Here we collect calculated formation energy and effective electron mass for 16 crystals of four elements. The calculations used PBEsol and were run in SIESTA 5.4.2.

```
crystal             formation energy (eV/atom)  electron mass (mₑ)
SrCaZr2O6 (I-42m)                      -3.5599               0.899
LaScAl2O6 (Imm2)                       -3.3722               1.553
BaZr2PbO6 (P4/mmm)                     -3.0571               0.911
Hf2SiGeO8 (C2/m)                       -2.8328               0.382
Al2SiGeO7 (Cm)                         -2.6335               0.434
HfSi2GeO8 (Pm)                         -2.6152               0.574
ScTaPb2O6 (Amm2)                       -2.5222               0.504
TaNbH2O6 (R3)                          -2.1532               0.584
Si2GeSnO8 (P2)                         -2.1202               0.292
HfSnPb2O6 (P4mm)                       -2.0669               0.373
Mg2Zn3CdO6 (R3)                        -1.8265               0.203
InGaZnO4 (R3m)                         -1.7556               0.183
Sc3AlInN5 (Cm)                         -1.6166               0.580
CaZnCdSe3 (P3m1)                       -0.9016               0.125
Na2Cu2TeSe (P4mm)                      -0.4996               0.073
Al2Ga3As4P (Cm)                        -0.3909               0.080
```

Crystals with a larger effective electron mass mostly have a lower formation energy, though this is a tendency and not a strict rule. TaNbH2O6 and Hf2SiGeO8 go against this trend. TaNbH2O6 has the larger effective electron mass of the two (0.584 mₑ against 0.382 mₑ), yet its formation energy (-2.1532 eV/atom) is higher than that of Hf2SiGeO8 (-2.8328 eV/atom). Looking at the effective electron mass column, the largest value is 1.553 mₑ for LaScAl2O6 and the smallest is 0.073 mₑ for Na2Cu2TeSe.

Calculations of this kind do not tell us whether all of these crystals can actually be made, and some of them exist only on paper.